The table lists the minimum optical phonon frequency, maximum zone-centre phonon frequency without LO shift, mean nearest-neighbour distance and density of 6 crystals that contain strontium, calculated with LDA in GPAW.

| crystal | structure | min. optical phonon at Γ (cm⁻¹) | max. phonon at Γ, no LO shift (cm⁻¹) | mean nearest-neighbour distance (Å) | density (g/cm³) |
|---|---|---|---|---|---|
| CsSrF3 | cubic perovskite | -30.9 | 391.4 | 2.5193 | 4.6 |
| SrF2 | fluorite | 238.6 | 303.1 | 2.4503 | 4.6 |
| SrCuP | P6_3/mmc | 100.4 | 287.5 | 2.5909 | 5.2 |
| SrGe2 | CdI2 type | 124.5 | 228.9 | 2.7287 | 5.4 |
| SrAgP | P6_3/mmc | 80.9 | 261.7 | 2.7293 | 5.7 |
| SrCu5 | P6/mmm | 84.6 | 267.6 | 2.5354 | 7.6 |

The mean nearest-neighbour distance is largest for SrAgP and smallest for SrF2, at 2.7293 Å and 2.4503 Å. A larger mean nearest-neighbour distance tends to go with a lower maximum zone-centre phonon frequency without LO shift. Compare CsSrF3 with SrF2: mean nearest-neighbour distance 2.5193 Å against 2.4503 Å, maximum zone-centre phonon frequency without LO shift 391.4 cm⁻¹ against 303.1 cm⁻¹. The mean nearest-neighbour distance of CsSrF3 is larger, and still its maximum zone-centre phonon frequency without LO shift is higher.

Calculated with LDA, volumes are usually a little smaller than measured and densities a little larger. Imaginary frequencies appear in the table with a negative sign. Each one means that the structure, as given, is not stable.